I've put the volume per atom and maximum zone-centre phonon frequency without LO shift of 9 crystals that contain zirconium into the table below. The figures come from LDA calculations run in Quantum ESPRESSO. The mean atomic mass isn't a calculated result, of course: it follows directly from the formula. With LDA, volumes usually come out slightly too small, so the densities are slightly overestimated.

```
crystal             mean atomic mass (u)  volume per atom (Å³)  max. phonon at Γ, no LO shift (cm⁻¹)
ZrNbO4 (P-4m2)                      41.4                10.395                                660.69
ZrC (rock salt)                     51.6                12.502                                449.09
ZrCdO3 (R-3)                        50.3                12.731                                647.29
ZrGe2SnO6 (P4/mmm)                  45.1                12.943                                877.20
ZrBN2Cl (I-4m2)                     33.1                13.223                               1669.75
ZrN (zinc blende)                   52.6                14.658                                502.43
ZrCu (CsCl type)                    77.4                16.262                                162.49
ZrSe2 (CdI2 type)                   83.1                23.385                                253.53
ZrSb (rock salt)                   106.5                23.568                                211.68
```

There is a general tendency for the volume per atom to be larger where the mean atomic mass is higher. ZrC has a higher mean atomic mass than ZrBN2Cl (51.6 u against 33.1 u), but its volume per atom, 12.502 Å³, is smaller than that of ZrBN2Cl, 13.223 Å³. Split the table into the 3 crystals that contain oxygen and the rest, and the mean volume per atom is 12.023 Å³ in the first group and 17.266 Å³ in the second. Of all the crystals here, ZrSb has the largest volume per atom (23.568 Å³) and ZrNbO4 the smallest (10.395 Å³).